Calculated mean nearest-neighbour distance, density of states near the Fermi level and formation energy of 12 crystals of space group I422. Method PBE, program Quantum ESPRESSO.

```
crystal  mean nearest-neighbour distance (Å)  DOS within 0.2 eV of the Fermi level (states/eV per atom)  formation energy (eV/atom)
Zr4CoHg                               2.8075                                                        1.3                      -0.085
In4NiAg                               2.8411                                                        0.5                      -0.032
HgPdPb4                               3.0720                                                        0.4                      -0.067
Zr4CoAu                               2.7838                                                        1.3                      -0.290
TiFeSb4                               2.8828                                                        0.7                      -0.120
HgPtPb4                               3.0649                                                        0.4                      -0.036
Al4NiPt                               2.5667                                                        0.4                      -0.570
Zr4CoAg                               2.7820                                                        1.3                      -0.062
Al4CoPt                               2.5541                                                        0.6                      -0.513
MnAl4Cu                               2.5074                                                        0.4                      -0.189
Hf4ZnSi                               2.7641                                                        1.0                      -0.413
AuRhPb4                               3.0072                                                        0.5                      -0.049
```

Mean nearest-neighbour distance is largest for HgPdPb4 (3.0720 Å) and smallest for MnAl4Cu (2.5074 Å). Crystals with a higher formation energy mostly have a larger mean nearest-neighbour distance. Against the trend, In4NiAg has a higher formation energy than HgPdPb4, -0.032 eV/atom against -0.067 eV/atom, while its mean nearest-neighbour distance of 2.8411 Å is smaller than the 3.0720 Å of HgPdPb4.